## Distance to the site's neighbours, change in volume per atom and density of states near the Fermi level of point defects in crystals that contain niobium

Here we give the distance to the site's neighbours, change in volume per atom and density of states near the Fermi level of 17 point defects in crystals that contain niobium. The values come from PBEsol calculations in VASP 6.6.1.

```
crystal      crystal structure                                            defect  mean distance to neighbours (Å)  change in volume (%)  DOS within 0.4 eV of the Fermi level (states/eV per atom)
Ti3NbC4                   Pmmm                        Si-doped, cell of 32 atoms                           2.3450                  3.36                                                        0.3
Hf3NbN4                   C2/m                                          8.33% Na                           2.2986                  0.03                                                        0.3
Ti3Nb3Al2C4              P-3m1                                          16.7% Hf                           2.2770                  1.64                                                        0.3
TiNbC2                    R-3m                         N-doped, cell of 28 atoms                           2.1935                 -0.36                                                        0.3
Zr2TaNbN4                 Pmm2                        Hf-doped, cell of 32 atoms                           2.2233                  0.57                                                        0.3
TaNbP2                    Pmm2                        Bi-doped, cell of 32 atoms                           2.7069                  2.81                                                        0.3
TaNb3C4                  Pm-3m                        Zr-doped, cell of 32 atoms                           2.2677                  0.91                                                        0.3
Nb2PC                 P6_3/mmc                        Br-doped, cell of 32 atoms                           2.6929                  1.41                                                        0.4
NbC                  rock salt                                             25% N                           2.2150                 -1.21                                                        0.4
NbAl10Mo                   R-3                                            10% Zn                           2.8000                 -0.25                                                        0.4
NbMoN2                    Imm2                                           12.5% S                           2.3814                  6.00                                                        0.4
NbP                    WC type  25% Cr, +1.5% biaxial strain in the (0001) plane                           2.4575                 -3.65                                                        0.4
TiNb2MoN4                P-3m1                                             25% C                           2.2021                  1.46                                                        0.5
Nb2CN                     Imm2                                           12.5% S                           2.3647                  2.60                                                        0.5
NbW2               cubic Laves                        Na-doped, cell of 24 atoms                           3.1200                  0.41                                                        0.7
TiNbAl3Co3                R-3m                        Ni-doped, cell of 32 atoms                           2.6669                  0.25                                                        0.7
TaNbCo3Ru3               P-4m2                                          8.33% Ir                           2.6666                  0.12                                                        1.1
```

NbMoN2 with 12.5% S has the largest change in volume per atom in the table, 6.00 %. NbP with 25% Cr has the smallest, -3.65 %. In this table, the density of states near the Fermi level and the change in volume per atom show no clear relation.